**Crystals of three elements: minimum direct gaps**

This table lists the minimum direct gaps of 18 crystals of three elements, calculated with r2SCAN in the unnamed plane-wave code. The crystal structures were relaxed beforehand with rVV10. Unlike the other columns, the mean atomic mass is obtained from the formula alone.

```
crystal    structure  mean atomic mass (u)  minimum direct gap (eV)
LuSBr           Pmmn                  95.6                     3.20
Sc2TeSe2        R-3m                  75.1                     1.74
CdSnO2        P4/nmm                  65.8                     1.54
Zr3Se2S4       P-3m1                  62.2                     1.28
WMoO6           Amm2                  47.0                     1.20
HfSeS             Cm                  96.5                     1.18
Lu2Ge2O5       P-3m1                  63.9                     1.10
Cd2SeS          Amm2                  84.0                     1.01
ZrSeS             Cm                  67.4                     1.01
WMo3Te8         Imm2                 124.4                     0.97
WMo3Te8         Pmm2                 124.4                     0.93
BSbN2           C2/m                  40.1                     0.90
Sc2Ge2Te5      P-3m1                  97.0                     0.82
Sc4Te5Se          Cm                  89.7                     0.65
Ga2PI           P3m1                  74.3                     0.60
CdSn5S6         Cmm2                  74.9                     0.60
GeBi2Te4         R3m                 143.0                     0.45
InBN2           C2/m                  38.4                     0.25
```

LuSBr shows the largest minimum direct gap in the set, 3.20 eV, while InBN2 shows the smallest, 0.25 eV. The values of the minimum direct gap and of the mean atomic mass appear unrelated across these crystals.